## The maximum shift of a host atom and outward shift of the neighbours of point defects in crystals that contain sulfur

Calculated with PBEsol in GPAW, the maximum shift of a host atom and outward shift of the neighbours of 10 point defects in crystals that contain sulfur are set out below.

| crystal | crystal structure | defect | max. shift of a host atom (Å) | mean outward shift of neighbours (Å) |
|---|---|---|---|---|
| Zr2HfS6 | – | Zr vacancy, sheet, cell of 26 atoms | 1.943 | -0.33 |
| Ga6Te3SeS2 | – | Ga vacancy (next to 1 Ga and 3 Te), sheet, cell of 35 atoms | 1.433 | -0.31 |
| Al2SeS | – | Al vacancy (next to 1 Al and 3 S), sheet, cell of 35 atoms | 1.432 | -0.65 |
| CuS | P6_3/mmc | S vacancy (4-fold site), cell of 35 atoms | 1.024 | -0.51 |
| LiGaS2 | Pna2_1 | S vacancy (site 2 of 2), cell of 31 atoms | 0.944 | 0.09 |
| Mn2SeS | R-3m | S vacancy, cell of 27 atoms | 0.184 | -0.18 |
| Na4CaCS | P-6m2 | C vacancy, cell of 27 atoms | 0.163 | 0.16 |
| Ge2TeS | R3m | S vacancy, cell of 27 atoms | 0.136 | -0.10 |
| TaS2 | – | Ta vacancy, sheet, cell of 35 atoms | 0.112 | -0.01 |
| PdPtS4 | – | Pd-on-S antisite (next to 1 Pd and 2 Pt), sheet, cell of 36 atoms | 0.047 | 0.02 |

The largest maximum shift of a host atom in the table belongs to the Zr vacancy in Zr2HfS6, at 1.943 Å, and the smallest to the Pd-on-S antisite in PdPtS4, at 0.047 Å. Crystals with a larger outward shift of the neighbours tend to have a smaller maximum shift of a host atom. The S vacancy in LiGaS2 is an exception: its outward shift of the neighbours is larger than that of the S vacancy in Ge2TeS (0.09 Å against -0.10 Å), yet its maximum shift of a host atom is larger (0.944 Å against 0.136 Å).